**Computed band gap and lattice parameter a of crystals of space group Pmmm that contain oxygen**

The table lists the band gap and lattice parameter a of 19 crystals of space group Pmmm that contain oxygen, calculated with r2SCAN in the unnamed code.

<table>
<tr><th>crystal</th><th>band gap (eV)</th><th>a (Å)</th></tr>
<tr><td>BaZrHfPbO6</td><td>3.9</td><td>4.1697</td></tr>
<tr><td>BaSrZrHfO6</td><td>4.0</td><td>4.1601</td></tr>
<tr><td>BaSrHfSnO6</td><td>4.3</td><td>4.1341</td></tr>
<tr><td>BaSrZrNbO6</td><td>0.0</td><td>4.1214</td></tr>
<tr><td>Sr2InCu3O7</td><td>0.0</td><td>3.6489</td></tr>
<tr><td>Zr3SiO8</td><td>1.9</td><td>3.6468</td></tr>
<tr><td>Zr3NbO8</td><td>0.0</td><td>3.5827</td></tr>
<tr><td>Zr3TiO8</td><td>2.1</td><td>3.5649</td></tr>
<tr><td>Na3InO2</td><td>0.0</td><td>3.3673</td></tr>
<tr><td>MgZnCd2O4</td><td>0.6</td><td>3.2023</td></tr>
<tr><td>GeSn3O8</td><td>1.6</td><td>3.1260</td></tr>
<tr><td>TiSnO4</td><td>2.2</td><td>3.0762</td></tr>
<tr><td>ZrHfGe2O8</td><td>1.8</td><td>3.0640</td></tr>
<tr><td>GeSnO4</td><td>1.6</td><td>3.0429</td></tr>
<tr><td>Mg3ZnO4</td><td>3.8</td><td>2.9879</td></tr>
<tr><td>SiGe2PbO8</td><td>1.1</td><td>2.9355</td></tr>
<tr><td>Ti3GeO8</td><td>1.9</td><td>2.9241</td></tr>
<tr><td>SiGe2SnO8</td><td>2.5</td><td>2.9056</td></tr>
<tr><td>NiCuO2</td><td>0.0</td><td>2.7497</td></tr>
</table>

The lattice parameter a gives no useful indication of the band gap here. The mean band gap is 3.5 eV over the 4 crystals that contain hafnium and 1.3 eV over the others.